Point defects in crystals that contain sulfur: change in volume per atom and distance to the site's neighbours

We worked through 11 point defects in crystals that contain sulfur in MACE 0.3.16, computing the change in volume per atom and distance to the site's neighbours of each with MACE-MPA-0+D3(BJ), and the results went into the table below.

```
crystal     crystal structure                                         defect  change in volume (%)  mean distance to neighbours (Å)
MoSeS                   P-3m1  25% N, −3% biaxial strain in the (0001) plane                 -1.84                           2.0214
Al8Se7S                  P3m1                     As-doped, cell of 64 atoms                  0.52                           2.3862
ZrTiSeS3                 P3m1                      P-doped, cell of 24 atoms                 -0.55                           2.4040
WMoS4                   P-6m2                                        6.25% P                 -0.80                           2.4085
W3MoS8                  P-6m2                                       16.7% Ta                  0.71                           2.4446
W2SeS3                   P3m1                                         25% Ta                  1.56                           2.5070
WMoTeS3                  P3m1                                       16.7% Cl                  2.56                           2.5436
Zn3CdSe2S2               P3m1                                       8.33% In                  1.26                           2.5603
GeS2                     Ibam                     Bi-doped, cell of 36 atoms                  2.84                           2.6668
ScAgP2S6                P-31c                     Ca-doped, cell of 40 atoms                  1.14                           2.7625
Sr2SnS4                  Ama2                                       12.5% Cl                  3.17                           2.9341
```

We saw distance to the site's neighbours follow change in volume per atom in the main, so that a larger change in volume per atom usually went with a larger distance to the site's neighbours. One exception was WMoTeS3 with 16.7% Cl against Ca-doped ScAgP2S6. WMoTeS3 with 16.7% Cl had the larger change in volume per atom (2.56 % against 1.14 %), yet its distance to the site's neighbours was smaller, 2.5436 Å against 2.7625 Å. Another case like that was As-doped Al8Se7S versus WMoS4 with 6.25% P. The change in volume per atom of As-doped Al8Se7S came out at 0.52 % and that of WMoS4 with 6.25% P at -0.80 %, so As-doped Al8Se7S was ahead there, but the distance to the site's neighbours of As-doped Al8Se7S was smaller at 2.3862 Å, compared with 2.4085 Å for WMoS4 with 6.25% P. We grouped together the 5 crystals that contain selenium. Their distance to the site's neighbours averaged 2.3758 Å, while the other crystals averaged 2.6267 Å. The largest distance to the site's neighbours in the table belonged to Sr2SnS4 with 12.5% Cl (2.9341 Å), and the smallest distance to the site's neighbours belonged to MoSeS with 25% N (2.0214 Å).